**Films with (001) faces, calculated mean nearest-neighbour distance and density of states near the Fermi level**

Given below: mean nearest-neighbour distance and density of states near the Fermi level of 17 films with (001) faces. All values were calculated with PBE, using Quantum ESPRESSO.

```
crystal         crystal structure                     film  mean nearest-neighbour distance (Å)  DOS within 0.2 eV of the Fermi level (states/eV per atom)
Ti3Sn(001)                   Cmcm                    7.1 Å                                2.822                                                      1.871
FeMo2(001)                   Fmmm                   19.3 Å                                2.599                                                      0.835
PtW(001)                     Pmma                   10.0 Å                                2.728                                                      0.824
Mo2C(001)                    Pbcn                   10.4 Å                                2.083                                                      0.745
HfVGa(001)                      –   7 Å, Ga at the surface                                2.659                                                      0.674
RuO2(001)                  rutile                    6.2 Å                                1.871                                                      0.608
Hf2TiN3(001)                 Immm                   14.2 Å                                2.170                                                      0.532
BaCaSi2(001)                    –   8 Å, Ba at the surface                                2.751                                                      0.527
PtSn4(001)                   Ccce                    6.5 Å                                2.681                                                      0.522
ZrSi2(001)                   Cmcm                    5.5 Å                                2.542                                                      0.518
Ti3Se2O4(001)                   –   9 Å, Se at the surface                                1.973                                                      0.429
In2B(001)                    Pnnm                    9.5 Å                                2.323                                                      0.425
Al2CuAgPt(001)                  –   9 Å, Pt at the surface                                2.507                                                      0.412
In(001)                       bcc                    7.6 Å                                3.263                                                      0.410
Ti3CN2(001)                  Immm                    4.5 Å                                2.083                                                      0.330
Al2CuAg2(001)                   –   9 Å, Ag at the surface                                2.650                                                      0.312
HfC(001)                        –  12 Å, Hf at the surface                                2.280                                                      0.145
```

Mean nearest-neighbour distance and density of states near the Fermi level appear unrelated in these data.